# Table of crystals that contain vanadium with density and mean nearest-neighbour distance

The table holds 8 crystals that contain vanadium. It lists their density and mean nearest-neighbour distance. SevenNet was used to compute these with SevenNet-0. Mean atomic mass is taken from the formula. It is not part of the computed results.

| crystal | density (g/cm³) | mean atomic mass (u) | mean nearest-neighbour distance (Å) |
|---|---|---|---|
| ZrV (CsCl type) | 6.45 | 71 | 2.8757 |
| TiVO4 (I-4m2) | 3.89 | 27 | 1.9369 |
| Ti3VSi8 (Amm2) | 4.15 | 35 | 2.4973 |
| BiVO4 (I4_1/amd) | 6.02 | 54 | 1.8577 |
| Ta4NbVN6 (P-6) | 11.59 | 79 | 2.0775 |
| TiVMnFe (P4mm) | 7.10 | 52 | 2.4920 |
| HfVCN (I-4m2) | 9.93 | 64 | 2.1406 |
| ZrTi2TaVN5 (Imm2) | 7.88 | 49 | 2.1470 |

Of all crystals here, ZrV has the largest mean nearest-neighbour distance. Its value is 2.8757 Å. The smallest mean nearest-neighbour distance is that of BiVO4, at 1.8577 Å. The mean nearest-neighbour distance does not follow the mean atomic mass in any clear way here.